Crystals that contain lead: densities of states near the Fermi level

The densities of states near the Fermi level of 9 crystals that contain lead were obtained from LDA calculations run in GPAW, and the results are tabulated here. The geometries used here came from an earlier relaxation with rev-vdW-DF2. The mean atomic mass was obtained from the formula of each crystal, not from the calculations.

| crystal | structure | mean atomic mass (u) | DOS within 0.2 eV of the Fermi level (states/eV per atom) |
|---|---|---|---|
| ZnPbBiI | P-6m2 | 152.1 | 0.27 |
| CdPbSe2 | Cm | 119.4 | 0.11 |
| Ge2SnPb2C | P3m1 | 115.1 | 0.40 |
| RePbSe2S2 | P3m1 | 102.6 | 0.80 |
| WPbSeS3 | P3m1 | 94.4 | 0.36 |
| GePb2C3 | P3m1 | 87.2 | 0.22 |
| Si2SnPbC2 | P3m1 | 67.7 | 0.30 |
| CoPbH3 | Cmcm | 53.8 | 0.46 |
| GePbH8 | Amm2 | 28.8 | 0.18 |

Within this table, no clear connection was found between the density of states near the Fermi level of a crystal and its mean atomic mass. The calculated density of states near the Fermi level was highest for RePbSe2S2 (0.80 states/eV per atom) and lowest for CdPbSe2 (0.11 states/eV per atom).